# Computed values for crystals of space group P1 that contain sulfur: density and lattice parameter b

Here we turn to 9 crystals of space group P1 that contain sulfur, whose density and lattice parameter b were calculated with rVV10. All calculations were made in the unnamed plane-wave code, and the table below sets out the results.

| crystal | density (g/cm³) | b (Å) |
|---|---|---|
| W3Te2S4 | 8.0 | 5.75 |
| AsTeS2 | 3.9 | 5.99 |
| PTeS2 | 3.2 | 6.08 |
| Ti3Te4S2 | 5.1 | 6.32 |
| SbTeS2 | 4.6 | 6.46 |
| Zn5HgS6 | 5.1 | 6.67 |
| ZnHg2S3 | 6.8 | 6.97 |
| Zn2HgS3 | 5.8 | 6.99 |
| Ge2SeS | 4.5 | 7.68 |

Between the density and the lattice parameter b no clear relation can be seen in this table. Of all the crystals in the table, Ge2SeS has the largest lattice parameter b, 7.68 Å, and W3Te2S4 the smallest, 5.75 Å.